## Table of density and volume per atom for crystals of the CsCl type

The following table reports calculated density and volume per atom for 9 crystals of the CsCl type. The calculations were made with PW91, and GPAW was used throughout.

| crystal | density (g/cm³) | volume per atom (Å³) |
|---|---|---|
| KI | 3.4 | 40.6 |
| RbI | 3.9 | 44.9 |
| CsI | 4.3 | 50.5 |
| MgAg | 5.9 | 18.5 |
| BePd | 8.4 | 11.4 |
| PbTe | 8.8 | 31.6 |
| HfCu | 11.8 | 17.0 |
| AlPt | 12.4 | 14.8 |
| IrSi | 13.4 | 13.6 |

Of the crystals in the table, CsI has the largest volume per atom, at 50.5 Å³, and BePd the smallest, at 11.4 Å³. A tendency is apparent: the volume per atom is mostly smaller in those crystals where the density is higher. The tendency does not hold for CsI and KI. With a density of 4.3 g/cm³, CsI lies above KI at 3.4 g/cm³, yet the volume per atom of CsI is larger, with 50.5 Å³ against 40.6 Å³. CsI is denser than KI despite its larger volume per atom. The reason is the heavier average atom of CsI, 129.9 u as opposed to 83.0 u. A further exception is found in HfCu and BePd: HfCu has the higher density (11.8 g/cm³ against 8.4 g/cm³), yet its volume per atom (17.0 Å³) is larger than that of BePd (11.4 Å³). Although HfCu has the larger volume per atom, it is the denser of the two, because its atoms are heavier on average: 121.0 u against 57.7 u for BePd. Averaged over the 3 crystals that contain iodine, the volume per atom amounts to 45.3 Å³. For the others, the average is 17.8 Å³. Down one group of the periodic table, with all other elements unchanged, the volume per atom rises steadily: KI 40.6 Å³, RbI 44.9 Å³, CsI 50.5 Å³. It is common for PW91 to overestimate volumes slightly, which leads to densities a little below the measured values.